The change in volume per atom and distance to the site's neighbours of iodine-doped crystals

In the table below are the change in volume per atom and distance to the site's neighbours of 13 iodine-doped crystals. These values were not taken from elsewhere but calculated by us with PET-MAD-S 1.6 in UPET.

```
crystal	crystal structure	defect	change in volume (%)	mean distance to neighbours (Å)
Sn2Pb3S5	C2/m	I-doped, cell of 30 atoms	3.686	3.27
ZnTe	P6_422	I-doped, cell of 24 atoms	1.398	2.94
Ga4SnSb2Te	I-42m	I-doped, cell of 32 atoms	1.853	2.99
ZnCdTe2	R3m	I-doped, cell of 28 atoms	0.870	2.98
Cu3AsSe4	I-42m	I-doped, cell of 32 atoms	2.186	2.74
Pb2TeSe	R-3m	I-doped, cell of 28 atoms	2.160	3.40
Zn2TeSe	R3m	I-doped, cell of 28 atoms	2.701	2.86
ZrTe	WC type	I-doped, cell of 36 atoms	-0.050	2.96
Cd7HgTe2Se6	Amm2	I-doped, cell of 32 atoms	2.091	3.04
ZrSiSe	P4/nmm	I-doped, cell of 24 atoms	9.489	2.97
Cd2SeS	P-4m2	I-doped, cell of 32 atoms	2.509	3.02
SnPb2Se3	P-3m1	I-doped, cell of 24 atoms	2.648	3.30
Ga7Te10	R32	I-doped, cell of 34 atoms	1.240	2.90
```

Of all the entries, I-doped ZrSiSe shows the largest change in volume per atom, namely 9.489 %, and I-doped ZrTe the smallest, namely −0.050 %. The distance to the site's neighbours and the change in volume per atom do not appear to be connected in any clear way for these crystals. Taking the mean change in volume per atom separately, we obtain 1.533 % for the 8 crystals that contain tellurium and 4.104 % for all others.